Computed mean nearest-neighbour distance, minimum optical phonon frequency, formation energy and maximum zone-centre phonon frequency without LO shift of crystals that contain antimony

The table gives mean nearest-neighbour distance, minimum optical phonon frequency, formation energy and maximum zone-centre phonon frequency without LO shift of 9 crystals that contain antimony. These are calculated values, obtained with PET-OMat-S in UPET.

| crystal | structure | mean nearest-neighbour distance (Å) | min. optical phonon at Γ (cm⁻¹) | formation energy (eV/atom) | max. phonon at Γ, no LO shift (cm⁻¹) |
|---|---|---|---|---|---|
| MnGeSb2TeSe4 | Cm | 2.6403 | -75.7 | -0.2043 | 195.01 |
| HoPtSb | half-Heusler | 2.8550 | 124.1 | -1.2101 | 142.87 |
| Ga3SbN4 | P-43m | 2.0425 | 101.0 | 0.0160 | 538.99 |
| Ge2Sb2Te3Se2 | Cm | 2.7490 | -93.2 | -0.1182 | 165.88 |
| Mn3In2Co6Sb | P-3m1 | 2.5609 | 78.9 | -0.0271 | 244.71 |
| BiSbTe2Se | Cm | 2.9794 | 31.4 | -0.2237 | 171.66 |
| NbSbTe5 | Pm | 2.6943 | -82.2 | 0.0610 | 279.89 |
| MnCu7Sb4 | Amm2 | 2.6210 | 57.4 | 0.0082 | 227.16 |
| Y4AlGaSb6 | Pm | 2.8706 | 27.1 | -0.5561 | 301.51 |

The formation energy ranges from -1.2101 eV/atom for HoPtSb to 0.0610 eV/atom for NbSbTe5. In most cases, a larger mean nearest-neighbour distance goes with a lower formation energy. The trend fails for NbSbTe5 and Mn3In2Co6Sb. Of the two, NbSbTe5 has the larger mean nearest-neighbour distance, at 2.6943 Å against 2.5609 Å. Yet its formation energy of 0.0610 eV/atom is higher than the -0.0271 eV/atom of Mn3In2Co6Sb. A similar mean nearest-neighbour distance does not mean a similar formation energy. HoPtSb and Y4AlGaSb6 show 2.8550 Å and 2.8706 Å, but -1.2101 eV/atom and -0.5561 eV/atom.

Some frequencies in the table may be negative. These stand for imaginary modes, and the structure is then not stable in this form.